Change in volume per atom and distance to the site's neighbours for a set of point defects in crystals that contain tungsten

PBE calculations in VASP gave the change in volume per atom and distance to the site's neighbours listed here for 13 point defects in crystals that contain tungsten.

```
crystal      crystal structure                                            defect  change in volume (%)  mean distance to neighbours (Å)
Ir3WO8                    Cmmm                         N-doped, cell of 24 atoms                   0.0                           1.9285
WO3                    P-42_1m                                            25% Ta                   1.7                           1.9788
W3MoB8                    P3m1                                           3.12% O                   0.8                           2.0651
WMo3N4                   P-3m1                         O-doped, cell of 32 atoms                   0.4                           2.2402
W2C                      P-31m                         F-doped, cell of 27 atoms                   2.1                           2.2835
WB2                   P6_3/mmc                        Cl-doped, cell of 48 atoms                   4.4                           2.2837
WSiC2                   P6_3mc                                            25% Bi                  10.6                           2.5279
WMoSi3Ge                  P4mm                        Al-doped, cell of 24 atoms                  -0.1                           2.6798
W3Mo                      R-3m  12.5% Cr, +1% biaxial strain in the (0001) plane                  -0.5                           2.7380
W3Mo2Si6Ge4               I4mm                                          12.5% As                   0.3                           2.7419
NbW2Mo2                   I4mm                                            10% Pb                   1.8                           2.8712
Al10WMo                   P312                                          3.33% Pb                   2.3                           2.9057
HfW2               cubic Laves                        Ti-doped, cell of 24 atoms                  -0.6                           3.1768
```

The change in volume per atom is largest for WSiC2 with 25% Bi, at 10.6 %, and smallest for Ti-doped HfW2, at -0.6 %. Here change in volume per atom and distance to the site's neighbours vary without a clear connection.